The elastic constant C13, transverse speed of sound, elastic constant C12 and Poisson's ratio of 13 crystals of space group R3c are collected here. Each value is the result of a calculation with SevenNet-0 in SevenNet.

| crystal | C13 (GPa) | transverse speed of sound (km/s) | C12 (GPa) | Poisson's ratio |
|---|---|---|---|---|
| AlInS3 | 46 | 2.761 | 68.74 | 0.32 |
| Ag3AsO3 | 54 | 1.608 | 47.81 | 0.37 |
| MgTiO3 | 89 | 4.125 | 119.21 | 0.31 |
| GaInO3 | 93 | 2.972 | 140.89 | 0.33 |
| CdSnO3 | 100 | 2.973 | 136.15 | 0.31 |
| ZrMnO3 | 101 | 3.338 | 121.00 | 0.32 |
| CrFeO3 | 106 | 3.622 | 115.16 | 0.31 |
| ScAlO3 | 106 | 4.885 | 160.78 | 0.28 |
| ScInO3 | 109 | 3.316 | 140.15 | 0.33 |
| ZrCoO3 | 111 | 3.019 | 124.24 | 0.35 |
| ZnSnO3 | 116 | 3.148 | 144.50 | 0.33 |
| HfZnO3 | 126 | 2.959 | 150.54 | 0.33 |
| VIrO3 | 186 | 2.230 | 193.23 | 0.40 |

In most pairs of crystals, the one with the higher elastic constant C12 also has the higher elastic constant C13. GaInO3 and CrFeO3 go against this. Although GaInO3 has the higher elastic constant C12 of the two (140.89 GPa and 115.16 GPa), its elastic constant C13 of 93 GPa is lower than the 106 GPa of CrFeO3. The tendency also fails for ScAlO3 and ZrCoO3. With 160.78 GPa against 124.24 GPa, ScAlO3 has the higher elastic constant C12, but its elastic constant C13 is lower: 106 GPa compared with 111 GPa for ZrCoO3. At one end of the elastic constant C13 column stands VIrO3 with 186 GPa. At the other end stands AlInS3 with 46 GPa.